## Band gaps across crystals that contain oxygen, calculated values

The band gaps of 14 crystals that contain oxygen are tabulated below. I obtained them from calculations with PBE0@PBE, carried out in GPAW. All structures used here had already been relaxed with PBE. Unlike the calculated columns, the mean atomic mass needs nothing beyond the formula.

```
crystal	band gap (eV)	mean atomic mass (u)
CsBiO2 (R-3m)	2.37	93.5
ZnHgSn2O6 (R3)	2.67	59.9
WO3 (ReO3 type)	2.77	58.0
Ba2Zn3PbO6 (C2)	4.38	64.5
YAl2InO6 (Imm2)	4.54	35.4
Sr2ZrSnO6 (Amm2)	4.71	48.1
TaNbO5 (Pmn2_1)	4.77	50.6
CdSO4 (Pmn2_1)	5.70	34.7
Na4B2O5 (C2/c)	6.17	17.6
Al3GaO6 (Cm)	6.19	24.7
Zr3HfO8 (Pmmm)	6.24	48.3
Ca4HfO6 (R-3c)	6.34	39.5
Sr2ZrSnO6 (I4/m)	6.47	48.1
NaLi7B4O10 (P1)	6.94	12.5
```

In general, a higher mean atomic mass goes with a smaller band gap in this set, with some exceptions. Not every crystal fits. Compared with YAl2InO6, Zr3HfO8 has a higher mean atomic mass (48.3 u versus 35.4 u) but a larger band gap (6.24 eV versus 4.54 eV).